## Volume per atom, minimum optical phonon frequency and maximum zone-centre phonon frequency without LO shift, calculated for crystals that contain vanadium

The table gives volume per atom, minimum optical phonon frequency and maximum zone-centre phonon frequency without LO shift for 11 crystals that contain vanadium, calculated with MACE-MPA-0 in MACE 0.3.16.

| crystal | structure | volume per atom (Å³) | min. optical phonon at Γ (cm⁻¹) | max. phonon at Γ, no LO shift (cm⁻¹) |
|---|---|---|---|---|
| TaVB4 | Pmma | 8.49 | 129.85 | 914.1 |
| V4CN3 | Pmmm | 8.69 | 31.55 | 593.1 |
| Ti2VC3 | I4/mmm | 9.78 | 224.84 | 640.2 |
| VMnPN | Cc | 11.35 | 65.02 | 492.7 |
| VCo2NiSi2 | Pmn2_1 | 11.50 | 88.59 | 388.5 |
| VAlCo2 | Heusler | 11.87 | 195.25 | 331.6 |
| Ba2VSiO6 | P4/mmm | 12.08 | -335.34 | 550.5 |
| V3Co | Pm-3n | 12.37 | 73.37 | 177.2 |
| V7GeSnC7 | P3m1 | 12.43 | 21.45 | 624.8 |
| HfVSe4 | Pc | 21.39 | 48.92 | 202.4 |
| VGe2Sn | Pmm2 | 23.27 | -102.29 | 276.5 |

- The largest volume per atom is that of VGe2Sn, at 23.27 Å³, and the smallest is that of TaVB4, at 8.49 Å³.
- Where the maximum zone-centre phonon frequency without LO shift is higher, the volume per atom is mostly smaller.
- An exception is V7GeSnC7. Its maximum zone-centre phonon frequency without LO shift, 624.8 cm⁻¹, is higher than that of VCo2NiSi2, 388.5 cm⁻¹, but its volume per atom, 12.43 Å³, is larger than the 11.50 Å³ of VCo2NiSi2.
- VGe2Sn and V3Co are also an exception: VGe2Sn has the higher maximum zone-centre phonon frequency without LO shift (276.5 cm⁻¹ against 177.2 cm⁻¹), yet its volume per atom is larger (23.27 Å³ against 12.37 Å³).

Phonon frequencies below zero in the table are imaginary ones. Their presence means the structure does not hold in this form.